### Computed values of effective hole mass and effective electron mass for crystals of space group R3m

The table below contains 7 crystals of space group R3m, together with their effective hole mass and effective electron mass as calculated in GPAW 26.7.0 with r2SCAN.

```
crystal	hole mass (mₑ)	electron mass (mₑ)
GaAlSb2	0.121	0.06
GaBP2	0.260	0.31
ZnPbS2	0.678	0.32
Tl3AsSe3	0.431	0.34
NaBrO3	0.984	0.64
TaCu3SeS3	0.754	1.17
BiFeO3	1.105	1.67
```

Among these crystals, the effective hole mass of BiFeO3 is the largest, at 1.105 mₑ. That of GaAlSb2 is the smallest, at 0.121 mₑ. On the whole, a larger effective hole mass goes together with a larger effective electron mass in this table. One exception concerns ZnPbS2 and Tl3AsSe3. The effective hole mass is larger for ZnPbS2 (0.678 mₑ) than for Tl3AsSe3 (0.431 mₑ), while the effective electron mass of ZnPbS2, at 0.32 mₑ, is smaller than that of Tl3AsSe3, at 0.34 mₑ.